For 12 crystals that contain nitrogen, the band gap, density and volume per atom given below were calculated with vdW-DF2, using SIESTA. The mean atomic mass is determined by the formula and requires no calculation.

| crystal | structure | band gap (eV) | density (g/cm³) | volume per atom (Å³) | mean atomic mass (u) |
|---|---|---|---|---|---|
| TaWN2 | Pmm2 | 0.00 | 14.43 | 11.3 | 98 |
| Hf2CN | R-3m | 0.00 | 12.41 | 12.8 | 96 |
| YN | rock salt | 0.40 | 5.49 | 15.6 | 51 |
| KCuMoN2 | P-4m2 | 0.00 | 4.24 | 17.8 | 45 |
| Ca2NCl | R-3m | 2.51 | 2.68 | 20.1 | 32 |
| Ti2CN | R-3m | 0.00 | 4.80 | 10.5 | 30 |
| ScN | rock salt | 0.16 | 4.03 | 12.1 | 29 |
| Sc3Al2N5 | I4/mmm | 0.52 | 3.89 | 11.1 | 26 |
| Si3N4 | P6_3/m | 4.25 | 3.01 | 11.1 | 20 |
| B2PN | P-6m2 | 0.76 | 1.98 | 13.9 | 17 |
| NaCNO | R3m | 4.18 | 1.88 | 14.3 | 16 |
| Li8PH2N | I-4 | 1.75 | 1.14 | 12.5 | 9 |

Where the density is higher, the band gap is mostly smaller. Si3N4 departs from this tendency: its density is higher than that of Li8PH2N (3.01 g/cm³ against 1.14 g/cm³), yet its band gap is larger (4.25 eV against 1.75 eV). The tendency is also not followed by YN relative to KCuMoN2: with a higher density (5.49 g/cm³ as opposed to 4.24 g/cm³), YN has a larger band gap (0.40 eV as opposed to 0.00 eV).